# The mean nearest-neighbour distance and density of crystals of three elements

In the following table you will find 21 crystals of three elements together with their mean nearest-neighbour distance and density. All of these numbers were calculated with OFR2 in VASP 6.6.1.

| crystal | structure | mean nearest-neighbour distance (Å) | density (g/cm³) |
|---|---|---|---|
| NbInO4 | P2/c | 1.95 | 6.236 |
| Cu3SbSe4 | I-42m | 2.41 | 5.858 |
| Nb2CN | Imm2 | 2.22 | 7.935 |
| Ti3NbAl12 | Im-3m | 2.78 | 3.779 |
| MgSn2P2 | R-3m | 2.68 | 4.936 |
| BaMgSi3 | I-4m2 | 2.80 | 3.720 |
| In2BiSb | P4mm | 3.02 | 8.010 |
| BaNiCu2 | R3m | 2.54 | 6.706 |
| MgSn2Sb2 | R-3m | 2.95 | 6.083 |
| MgZr2Ti | P4/mmm | 3.00 | 5.004 |
| Ca3SnO | Pm-3m | 2.59 | 3.869 |
| Ca3GaO | Pm-3m | 2.57 | 3.211 |
| GaInP2 | P3m1 | 2.40 | 4.516 |
| Si4GeC3 | P-43m | 2.00 | 3.608 |
| Sr3GaO | Pm-3m | 2.75 | 4.400 |
| Hf4CN3 | I4/mmm | 2.25 | 13.708 |
| CsNa2As | Heusler | 3.30 | 3.813 |
| BaZn2Ni | R3m | 2.62 | 6.218 |
| Ta2WMo | Heusler | 2.78 | 16.131 |
| HfMoSi | Ima2 | 2.60 | 10.424 |
| Li2AlPd | F-43m | 2.62 | 4.405 |

In this table I see no clear relation between the density and the mean nearest-neighbour distance. The mean nearest-neighbour distance ranges from 1.95 Å for NbInO4 to 3.30 Å for CsNa2As.